Here are the change in volume per atom and distance to the site's neighbours of 9 point defects in crystals that contain cobalt, as obtained from PBE calculations with VASP.

| crystal | crystal structure | defect | change in volume (%) | mean distance to neighbours (Å) |
|---|---|---|---|---|
| Fe2CoNi | P4/mmm | 12.5% Zn | 0.6 | 2.655 |
| Co3Sn2S2 | R-3m | 12.5% Sb | 0.1 | 2.733 |
| Al5Co2 | C2/m | 25% Fe | 0.0 | 2.661 |
| CoP3 | Im-3 | 8.33% Te | 5.5 | 2.467 |
| CoNi3Si8 | Pmmm | Cu-doped, cell of 24 atoms | 1.7 | 2.405 |
| Co2NiSi6 | Immm | 25% Cu | 2.2 | 2.398 |
| CoPdO2 | R-3m | 7.14% N | -0.2 | 1.878 |
| TaNb2Co8Ni | Pmm2 | 12.5% Mn | 0.6 | 2.590 |
| CoSi2 | I4/mmm | Al-doped, −1.2% biaxial strain in the (001) plane, cell of 24 atoms | 0.9 | 2.373 |

CoPdO2 with 7.14% N sits at the low end with a distance to the site's neighbours of 1.878 Å, and Co3Sn2S2 with 12.5% Sb at the high end with 2.733 Å. Sorting by distance to the site's neighbours does not put the change in volume per atom in any recognizable order.